The table lists the effective electron mass and band gap of 14 crystals of three elements, calculated with r2SCAN+D3(BJ) in GPAW. No calculation enters the mean atomic mass, which is fixed by the chemical formula.

| crystal | electron mass (mₑ) | mean atomic mass (u) | band gap (eV) |
|---|---|---|---|
| MgZn2S3 (P3m1) | 0.218 | 41.9 | 2.988 |
| Ge3Se2S4 (P-1) | 0.339 | 56.0 | 0.589 |
| Sb4Se3S3 (P2_1/m) | 0.346 | 82.0 | 1.006 |
| Al4As3P (I-42m) | 0.307 | 45.5 | 1.704 |
| Zn2PI (P3m1) | 0.222 | 72.2 | 1.256 |
| WMo3S12 (P4) | 0.395 | 53.5 | 1.131 |
| In2Ge4O11 (P-1) | 0.328 | 40.9 | 1.609 |
| Ga2HgSe4 (I-4) | 0.142 | 93.7 | 1.480 |
| Na3AgBr4 (Pm-3m) | 0.287 | 62.1 | 1.884 |
| HfSeS (P2_1/m) | 0.752 | 96.5 | 1.050 |
| Sn5Se7S3 (P3m1) | 0.397 | 82.8 | 0.973 |
| Al4AsP3 (P3m1) | 0.332 | 34.5 | 2.027 |
| AlBN2 (Pmm2) | 0.476 | 16.5 | 2.961 |
| Sn3Se5S (Cm) | 0.344 | 87.0 | 0.964 |

Where the band gap is larger, the mean atomic mass is usually lower. Ga2HgSe4 departs from this trend. Its band gap is larger than that of Ge3Se2S4 (1.480 eV against 0.589 eV), yet its mean atomic mass is higher (93.7 u against 56.0 u). MgZn2S3 has the largest band gap in the table, and Ge3Se2S4 has the smallest band gap.